The table below lists the elastic constant C13 and electronic permittivity of 10 crystals of space group P3m1, as calculated with PBE in VASP 6.6.1.

| crystal | C13 (GPa) | electronic relative permittivity |
|---|---|---|
| ScInN2 | 94.0 | 6.964 |
| GaAlN2 | 86.5 | 5.158 |
| Al2GaN3 | 75.0 | 5.001 |
| Zn2Be2SeS3 | 39.8 | 5.875 |
| CdZnS2 | 39.1 | 6.034 |
| Zn2CdS3 | 38.7 | 6.088 |
| B3SbAsP | 37.4 | 10.355 |
| LiAgF2 | 36.5 | 3.065 |
| MgZn2SeS2 | 36.1 | 5.573 |
| MgZn2Se3 | 31.4 | 6.362 |

When the electronic permittivity is compared with the elastic constant C13, no consistent pattern is found for these crystals. The elastic constant C13 ranges from 31.4 GPa for MgZn2Se3 to 94.0 GPa for ScInN2.